Calculated volume per atom, density and maximum atomic spin moment for crystals of space group P-3m1 that contain germanium

Here are 12 crystals of space group P-3m1 that contain germanium together with their volume per atom, density and maximum atomic spin moment. These values are calculated, not measured: the method is PBEsol, and the program is VASP. The mean atomic mass is not a result of the calculations. It follows directly from the chemical formula.

<table>
<tr><th>crystal</th><th>volume per atom (Å³)</th><th>density (g/cm³)</th><th>max. spin moment of an atom (μB)</th><th>mean atomic mass (u)</th></tr>
<tr><td>GaNi9Ge2</td><td>10.966</td><td>9.38</td><td>0.068</td><td>61.93</td></tr>
<tr><td>Ba2ReGeO6</td><td>14.869</td><td>7.03</td><td>2.016</td><td>62.95</td></tr>
<tr><td>V2Ge2Te5</td><td>24.792</td><td>6.59</td><td>2.018</td><td>98.35</td></tr>
<tr><td>ErAl2Ge2</td><td>20.338</td><td>5.98</td><td>2.389</td><td>73.30</td></tr>
<tr><td>Al2Co9Ge</td><td>10.946</td><td>8.31</td><td>1.216</td><td>54.75</td></tr>
<tr><td>Na2NiGeO4</td><td>12.650</td><td>3.96</td><td>0.604</td><td>30.16</td></tr>
<tr><td>In2Fe9GeC3</td><td>10.786</td><td>8.63</td><td>1.173</td><td>56.06</td></tr>
<tr><td>CoGe</td><td>13.726</td><td>7.96</td><td>1.800</td><td>65.78</td></tr>
<tr><td>Ga2Ni9Ge</td><td>10.984</td><td>9.33</td><td>0.197</td><td>61.69</td></tr>
<tr><td>Mn6Fe3Si2Ge</td><td>10.774</td><td>8.04</td><td>2.056</td><td>52.16</td></tr>
<tr><td>Al2Ni9Ge</td><td>10.919</td><td>8.30</td><td>0.161</td><td>54.57</td></tr>
<tr><td>Mn3Ga2Co6Ge</td><td>11.202</td><td>9.02</td><td>2.764</td><td>60.87</td></tr>
</table>

The largest volume per atom in the table belongs to V2Ge2Te5 (24.792 Å³). The smallest belongs to Mn6Fe3Si2Ge (10.774 Å³). In most rows, the volume per atom is larger when the mean atomic mass is higher. This is a tendency rather than a strict rule. A departure from this is found for In2Fe9GeC3 and Na2NiGeO4. Although the mean atomic mass of In2Fe9GeC3 is higher (56.06 u versus 30.16 u), its volume per atom is smaller (10.786 Å³ versus 12.650 Å³).